Calculations with SevenNet-l3i5 in SevenNet gave the density and mean nearest-neighbour distance of 13 crystals of two elements. The table shows the results. The mean atomic mass is set by the formula of each crystal. The calculations do not affect it.

```
crystal,structure,mean atomic mass (u),density (g/cm³),mean nearest-neighbour distance (Å)
NaC,I4_1/acd,17.5,1.600,1.94
LaMg7,P4/mmm,38.6,2.518,3.19
Al5In,C2/m,41.6,3.730,2.85
SrLi,CsCl type,47.3,2.050,3.68
FeCo6,Cmcm,58.5,8.482,2.32
In2S3,R-3c,65.2,4.721,2.59
Co5Pd,P-6m2,66.8,9.397,2.48
InCu2,P6_3/mmc,80.6,8.677,2.61
Pd3Rh,Cu3Au type,105.5,11.571,2.78
TlS,I4/mcm,118.2,7.066,2.81
Ta2C,Pbcn,124.6,14.635,2.18
Pt2Ge,P-62m,154.3,16.096,2.52
AuBi2,P6/mmm,205.0,11.943,3.20
```

Knowing the mean nearest-neighbour distance of a crystal here says little about its density. In this table, the mean nearest-neighbour distance of SrLi is the largest, at 3.68 Å. That of NaC is the smallest, at 1.94 Å. Compare LaMg7 and AuBi2. Their mean nearest-neighbour distance is almost equal, at 3.19 Å and 3.20 Å. Their density differs, at 2.518 g/cm³ and 11.943 g/cm³.